## A data brief on point defects in crystals that contain phosphorus: gap between filled and empty levels and maximum shift of a host atom

For 6 point defects in crystals that contain phosphorus, the gap between filled and empty levels and maximum shift of a host atom were calculated with PBEsol, using Quantum ESPRESSO, and are listed in the table.

| crystal | crystal structure | defect | gap between filled and empty levels (eV) | max. shift of a host atom (Å) |
|---|---|---|---|---|
| Au2P3 | C2/m | N interstitial, cell of 31 atoms | 0.0 | 0.5 |
| In4SbP3 | I-42m | P vacancy (site 2 of 2), cell of 31 atoms | 0.0 | 0.8 |
| Al2PN | R3m | Al vacancy (4-fold site), −1.5% biaxial strain in the (0001) plane, cell of 27 atoms | 0.0 | 0.7 |
| GaIn3As2P2 | Amm2 | Ga-on-In antisite (site 2 of 2), cell of 32 atoms | 0.1 | 0.1 |
| YPO4 | I4_1/amd | P vacancy, cell of 35 atoms | 0.5 | 0.3 |
| Al2GaAsP2 | P3m1 | P-on-As antisite, cell of 24 atoms | 1.3 | 0.1 |

As a rule, the maximum shift of a host atom is smaller where the gap between filled and empty levels is larger, though the trend is not strict. Compare the P vacancy in YPO4 with the Ga-on-In antisite in GaIn3As2P2: the gap between filled and empty levels is 0.5 eV for the P vacancy in YPO4 and 0.1 eV for the Ga-on-In antisite in GaIn3As2P2, so the P vacancy in YPO4 has the larger gap between filled and empty levels. Its maximum shift of a host atom, however, is larger, 0.3 Å against 0.1 Å.